### Elastic constant C44, shear modulus and elastic constant C11 across crystals of three elements

The table lists elastic constant C44, shear modulus and elastic constant C11 for 15 crystals of three elements. All values were calculated with PET-OMat-S in UPET.

\begin{tabular}{lrrrr}
\hline
crystal & structure & C44 (GPa) & shear modulus (GPa) & C11 (GPa) \\
\hline
Ga2SnTe & I-42d & 24.2 & 19 & 52 \\
TiGeO4 & F-43m & 29.4 & 22 & 116 \\
Ge2SnPb & P3m1 & 20.1 & 23 & 75 \\
LaCeH6 & R-3m & 24.9 & 25 & 139 \\
RbAl6Au4 & P-6m2 & 42.0 & 34 & 120 \\
Al4CoNi & R-3m & 42.4 & 42 & 167 \\
CoNi4Si10 & I4/m & 58.6 & 46 & 196 \\
TbNiSb & half-Heusler & 50.9 & 60 & 199 \\
Lu2Al8Co & P4/mmm & 64.5 & 66 & 180 \\
FeCo2Ni & P3m1 & 54.7 & 70 & 272 \\
CoPdB2 & I-4m2 & 94.6 & 74 & 343 \\
Ta2CuRu & P4mm & 103.1 & 74 & 260 \\
Co8NiMo & P3m1 & 80.5 & 81 & 300 \\
Hf4GaN3 & P6\_3/mmc & 132.0 & 118 & 345 \\
TaV2C3 & P-62c & 110.6 & 149 & 485 \\
\hline
\end{tabular}

Elastic constant C11 and shear modulus tend to go together. Where the elastic constant C11 is higher, the shear modulus is usually higher too. TiGeO4 and Ge2SnPb are one exception. The elastic constant C11 of TiGeO4 is higher (116 GPa against 75 GPa). But its shear modulus is lower (22 GPa against 23 GPa). The highest shear modulus in the table belongs to TaV2C3. The lowest belongs to Ga2SnTe.